Table of densities of states near the Fermi level for crystals that contain bismuth

For 12 crystals that contain bismuth I have put together the densities of states near the Fermi level below. None of these numbers are measured. They come from rev-vdW-DF2 calculations run in Quantum ESPRESSO 7.5. The mean atomic mass is not a result of the calculations. It follows directly from the formula.

| crystal | DOS within 0.2 eV of the Fermi level (states/eV per atom) | mean atomic mass (u) |
|---|---|---|
| ZnPbBiBr (P-6m2) | 0.29 | 140 |
| Bi3Se4 (R-3m) | 0.42 | 135 |
| InBiSb2Te6 (R3m) | 0.07 | 133 |
| GeBiSbTe4 (R3m) | 0.17 | 131 |
| AlBiSb2Te6 (R3m) | 0.06 | 125 |
| ScInBiI (P-6m2) | 0.63 | 124 |
| InGe2BiTe5 (P3m1) | 0.32 | 123 |
| HgBiS2 (P3m1) | 0.42 | 118 |
| NbBiCl (P3m1) | 0.58 | 112 |
| Ga2BiCl (P-6m2) | 0.31 | 96 |
| TlMo2BiO6 (Pmm2) | 0.33 | 70 |
| AuBiH4 (Cmmm) | 0.24 | 68 |

- ScInBiI has the highest density of states near the Fermi level in the table, at 0.63 states/eV per atom. The lowest density of states near the Fermi level belongs to AlBiSb2Te6, at 0.06 states/eV per atom.
- In this table the mean atomic mass and the density of states near the Fermi level show no clear relation to each other.
- If you separate out the 3 crystals that contain antimony, their mean density of states near the Fermi level is 0.10 states/eV per atom, compared with 0.39 states/eV per atom for the rest.

Whether all of these crystals can be made is not something these calculations show. Some of them exist only on paper.